# Results on volume per atom and density of states near the Fermi level for crystals of space group P6/mmm that contain aluminium

This report covers 7 crystals of space group P6/mmm that contain aluminium. Their volume per atom and density of states near the Fermi level were obtained from PBE calculations carried out in GPAW 26.7.0 and are given in the following table. The mean atomic mass is included for reference. It is obtained from the formula and does not depend on the calculations.

| crystal | volume per atom (Å³) | mean atomic mass (u) | DOS within 0.2 eV of the Fermi level (states/eV per atom) |
|---|---|---|---|
| NaAlAg3 | 19.916 | 75 | 0.270 |
| LaAl3Pd2 | 18.897 | 72 | 0.473 |
| Zr4Al3 | 19.737 | 64 | 0.519 |
| Al2Mo | 15.242 | 50 | 0.606 |
| NbAl2 | 16.390 | 49 | 0.629 |
| VAl2 | 14.853 | 35 | 0.968 |
| AlB2 | 8.582 | 16 | 0.126 |

The largest volume per atom in the table belongs to NaAlAg3 (19.916 Å³), the smallest to AlB2 (8.582 Å³). On the whole, mean atomic mass and volume per atom move in the same direction across the table, although individual crystals depart from this. The comparison of LaAl3Pd2 with Zr4Al3 runs against this tendency. Although the mean atomic mass of LaAl3Pd2 is higher, at 72 u compared with 64 u, its volume per atom of 18.897 Å³ is smaller than the 19.737 Å³ of Zr4Al3.

It is generally the case that PBE gives slightly larger volumes than measured, and hence slightly low densities.